**Effective electron mass and formation energy of crystals of space group P2_1/m**

The following table gives calculated effective electron mass and formation energy for 11 crystals of space group P2_1/m. The calculations used PBE and were carried out in VASP.

| crystal | electron mass (mₑ) | formation energy (eV/atom) |
|---|---|---|
| GeSn2N4 | 0.1 | 0.2445 |
| Ge2SnN4 | 0.2 | 0.1161 |
| KPH2 | 0.4 | -0.2833 |
| Si2GeN4 | 0.4 | -0.7378 |
| Hf2GeN4 | 0.4 | -0.9930 |
| BaSrZn2N2F2 | 0.3 | -1.4972 |
| Mg2Ga2O5 | 0.3 | -2.2258 |
| BeAlGaO4 | 0.4 | -2.4874 |
| HfGeO4 | 0.5 | -2.4948 |
| TaVO5 | 2.5 | -2.5482 |
| TaNbO5 | 0.6 | -2.7800 |

The formation energy spans a range from -2.7800 eV/atom for TaNbO5 up to 0.2445 eV/atom for GeSn2N4. The table shows an inverse tendency between formation energy and effective electron mass. A higher formation energy mostly comes with a smaller effective electron mass.

When KPH2 and BaSrZn2N2F2 are compared, the tendency is reversed: KPH2 has the higher formation energy, -0.2833 eV/atom against -1.4972 eV/atom, yet its effective electron mass is larger, 0.4 mₑ against 0.3 mₑ. Si2GeN4 and Mg2Ga2O5 are a further exception. The formation energy is higher for Si2GeN4 (-0.7378 eV/atom) than for Mg2Ga2O5 (-2.2258 eV/atom), but the effective electron mass does not follow, since 0.4 mₑ for Si2GeN4 is larger than 0.3 mₑ for Mg2Ga2O5. Group the rows into the 5 crystals that contain oxygen and the rest. The first group has a mean formation energy of -2.5072 eV/atom, the second a mean of -0.5251 eV/atom.